Below are minimum direct gaps for 12 crystals that contain sulfur. These are calculated values, obtained with WC in FLEUR MaX-R8.1. All structures had first been relaxed using r2SCAN. The mean atomic mass is not a calculated result. It follows from the formula.

| crystal | structure | minimum direct gap (eV) | mean atomic mass (u) |
|---|---|---|---|
| Sr2CaS3 | P-3m1 | 2.90 | 52 |
| NaScS2 | R-3m | 2.38 | 33 |
| Li2ZnSnS4 | Pc | 2.18 | 41 |
| ZnS | P6_3mc | 2.02 | 49 |
| AlAgS2 | P6_3/mmc | 1.75 | 50 |
| AlAuS2 | P6_3/mmc | 1.71 | 72 |
| IrSbS | P2_13 | 1.57 | 115 |
| Zn2SeS | P-4m2 | 1.46 | 60 |
| ScCuS2 | I-42d | 1.33 | 43 |
| HgPb5S6 | P-6m2 | 1.30 | 119 |
| La2CdS4 | spinel | 1.02 | 74 |
| Pb5Te2SeS2 | I4mm | 0.61 | 143 |

- The mean atomic mass and the minimum direct gap tend to move in opposite directions in this table.
- An exception: Sr2CaS3 has a higher mean atomic mass than ScCuS2 (52 u against 43 u), yet its minimum direct gap of 2.90 eV is larger than the 1.33 eV of ScCuS2.
- For Sr2CaS3 the minimum direct gap is 2.90 eV, the largest value here. For Pb5Te2SeS2 it is 0.61 eV, the smallest value.